**A table of maximum atomic spin moments for crystals that contain chromium**

For 14 crystals that contain chromium, the table gives the maximum atomic spin moments. These are calculated values, obtained with TPSS in VASP. The structures used here come from an earlier relaxation with PBEsol. The mean atomic mass is included for reference and follows from the formula, not from any calculation.

| crystal | mean atomic mass (u) | max. spin moment of an atom (μB) |
|---|---|---|
| CrSb2 (Pnnm) | 98.51 | 2.1 |
| Ta2CrN3 (P-6) | 75.99 | 1.4 |
| Ta2CrC3 (Immm) | 74.99 | 2.2 |
| Zr3HfCr2N6 (P-62m) | 53.35 | 1.6 |
| CrAl2FeGe2 (P-4m2) | 51.18 | 1.8 |
| CaCr2AsP (I4mm) | 49.99 | 1.5 |
| CrCuS2 (R-3m) | 44.92 | 2.9 |
| ZrCrN2 (P-6m2) | 42.81 | 1.8 |
| NbCrCN (P4/mmm) | 42.73 | 2.4 |
| CrRhS2O2 (Cmmm) | 41.84 | 2.3 |
| MnCrFe8Si2B4 (I4/m) | 40.82 | 2.1 |
| CrSeO4 (C2/c) | 32.49 | 3.5 |
| MnCr2O4 (spinel) | 31.85 | 4.4 |
| VCr2O4 (spinel) | 31.28 | 3.0 |

The mean atomic mass and the maximum atomic spin moment tend to move in opposite directions, so a higher mean atomic mass usually comes with a smaller maximum atomic spin moment. Compare CrSb2 and CaCr2AsP. The mean atomic mass is higher for CrSb2 (98.51 u against 49.99 u), but the maximum atomic spin moment of CrSb2 is larger (2.1 μB against 1.5 μB), contrary to the trend.